Table of maximum gap near the Fermi level and maximum shift of a host atom for point defects in crystals that contain gallium

For 11 point defects in crystals that contain gallium, the maximum gap near the Fermi level and maximum shift of a host atom were calculated with PBE in VASP and are given in the table.

| crystal | crystal structure | defect | max. gap near the Fermi level (eV) | max. shift of a host atom (Å) |
|---|---|---|---|---|
| GaIn4As2P3 | Cm | P interstitial, cell of 31 atoms | 0.3 | 0.786 |
| GaIn3P4 | Cm | Ga-on-In antisite (site 2 of 3), cell of 32 atoms | 0.4 | 0.140 |
| AlGaIn2N4 | P3m1 | In-on-Ga antisite, cell of 32 atoms | 0.4 | 0.137 |
| Al3GaIn2N6 | P3m1 | In-on-Al antisite (site 2 of 3), cell of 36 atoms | 0.8 | 0.233 |
| AlGaInP3 | P3m1 | Ga-on-In antisite (site 2 of 2), cell of 36 atoms | 1.0 | 0.165 |
| TiTaGaO6 | P4_2nm | O vacancy (site 2 of 3), cell of 35 atoms | 1.0 | 0.764 |
| Ga2CdO4 | spinel | Cd-on-Ga antisite, cell of 28 atoms | 1.0 | 0.246 |
| Zn2Ga3InO8 | R-3m | Li interstitial, cell of 29 atoms | 1.7 | 0.310 |
| GaAlN2 | C222 | N vacancy, −0.5% biaxial strain in the (110) plane, cell of 31 atoms | 2.1 | 0.159 |
| Ga2O3 | C2/m | O vacancy (site 1 of 3), cell of 29 atoms | 2.1 | 0.247 |
| Al2GaN3 | P3m1 | Al-on-Ga antisite, +2% biaxial strain in the (0001) plane, cell of 24 atoms | 2.8 | 0.057 |

- The table shows no clear relation between the maximum shift of a host atom and the maximum gap near the Fermi level.
- Crystals that contain aluminium, 5 in number, have a mean maximum shift of a host atom of 0.150 Å, while the rest average 0.415 Å.
- Although the Cd-on-Ga antisite in Ga2CdO4 and the O vacancy in Ga2O3 are close in maximum shift of a host atom (0.246 Å against 0.247 Å), their maximum gaps near the Fermi level are 1.0 eV and 2.1 eV.
- Among these crystals, the maximum shift of a host atom is largest for the P interstitial in GaIn4As2P3 (0.786 Å) and smallest for the Al-on-Ga antisite in Al2GaN3 (0.057 Å).